The table below lists 10 crystals of two elements with their density of states near the Fermi level, Fermi velocity and volume per atom, all calculated with HSE12s in VASP 6.6.1.

```json
[
  {"crystal": "HfBe2", "structure": "P6/mmm", "DOS within 0.2 eV of the Fermi level (states/eV per atom)": 0.411, "mean Fermi velocity (×10⁵ m/s)": 6.615, "volume per atom (Å³)": 12.967},
  {"crystal": "TiSi2", "structure": "I4/mmm", "DOS within 0.2 eV of the Fermi level (states/eV per atom)": 0.509, "mean Fermi velocity (×10⁵ m/s)": 6.724, "volume per atom (Å³)": 13.874},
  {"crystal": "Al2Co", "structure": "antifluorite", "DOS within 0.2 eV of the Fermi level (states/eV per atom)": 0.471, "mean Fermi velocity (×10⁵ m/s)": 7.953, "volume per atom (Å³)": 14.351},
  {"crystal": "NbSi2", "structure": "I4/mmm", "DOS within 0.2 eV of the Fermi level (states/eV per atom)": 0.243, "mean Fermi velocity (×10⁵ m/s)": 8.549, "volume per atom (Å³)": 14.400},
  {"crystal": "TiSi", "structure": "CsCl type", "DOS within 0.2 eV of the Fermi level (states/eV per atom)": 0.982, "mean Fermi velocity (×10⁵ m/s)": 3.794, "volume per atom (Å³)": 14.673},
  {"crystal": "TiP", "structure": "rock salt", "DOS within 0.2 eV of the Fermi level (states/eV per atom)": 0.480, "mean Fermi velocity (×10⁵ m/s)": 7.328, "volume per atom (Å³)": 14.976},
  {"crystal": "Al2Ru", "structure": "antifluorite", "DOS within 0.2 eV of the Fermi level (states/eV per atom)": 0.338, "mean Fermi velocity (×10⁵ m/s)": 9.565, "volume per atom (Å³)": 16.103},
  {"crystal": "Al2Ir", "structure": "antifluorite", "DOS within 0.2 eV of the Fermi level (states/eV per atom)": 0.370, "mean Fermi velocity (×10⁵ m/s)": 9.784, "volume per atom (Å³)": 16.546},
  {"crystal": "GaP", "structure": "rock salt", "DOS within 0.2 eV of the Fermi level (states/eV per atom)": 0.435, "mean Fermi velocity (×10⁵ m/s)": 9.408, "volume per atom (Å³)": 16.631},
  {"crystal": "Al2Pt", "structure": "antifluorite", "DOS within 0.2 eV of the Fermi level (states/eV per atom)": 0.331, "mean Fermi velocity (×10⁵ m/s)": 11.926, "volume per atom (Å³)": 17.009}
]
```

There is a general tendency for the Fermi velocity to be higher in crystals whose volume per atom is larger. Compare TiSi with TiSi2. Although the volume per atom of TiSi (14.673 Å³) is larger than that of TiSi2 (13.874 Å³), the Fermi velocity of TiSi (3.794 ×10⁵ m/s) is lower than that of TiSi2 (6.724 ×10⁵ m/s). Likewise, TiP and NbSi2 do not follow the tendency. With 14.976 Å³, the volume per atom of TiP is larger than the 14.400 Å³ of NbSi2, but its Fermi velocity of 7.328 ×10⁵ m/s is lower than the 8.549 ×10⁵ m/s found for NbSi2. The largest volume per atom in the table belongs to Al2Pt (17.009 Å³). The smallest volume per atom belongs to HfBe2 (12.967 Å³). For the 4 crystals that contain aluminium, the mean volume per atom comes to 16.002 Å³. The remaining crystals average 14.587 Å³.